The calculations covered 11 crystals of space group P4/mmm. They were done in FLEUR MaX-R8.1 with WC. The table records the maximum atomic spin moment and density of states near the Fermi level for each. A prior relaxation with PBE supplied the crystal structures.

| crystal | max. spin moment of an atom (μB) | DOS within 0.2 eV of the Fermi level (states/eV per atom) |
|---|---|---|
| MnNi | 3.48 | 0.71 |
| TaCrC2 | 2.05 | 0.57 |
| MnCr2Fe | 0.00 | 2.39 |
| Co2NiIr | 1.54 | 1.53 |
| FeNi | 2.65 | 0.64 |
| LiCoO2 | 1.91 | 0.64 |
| Ti2Co5NiMo2 | 1.33 | 1.05 |
| LiScFe2O4 | 2.49 | 0.46 |
| Al2CoCu | 0.47 | 0.40 |
| MnFePt6 | 3.75 | 0.84 |
| MnAl2Cu | 2.22 | 0.40 |

The maximum atomic spin moment ranged from 0.00 μB for MnCr2Fe to 3.75 μB for MnFePt6. No clear pattern connected density of states near the Fermi level with maximum atomic spin moment among these crystals. The 4 crystals that contain cobalt had a mean maximum atomic spin moment of 1.31 μB. The others averaged 2.38 μB.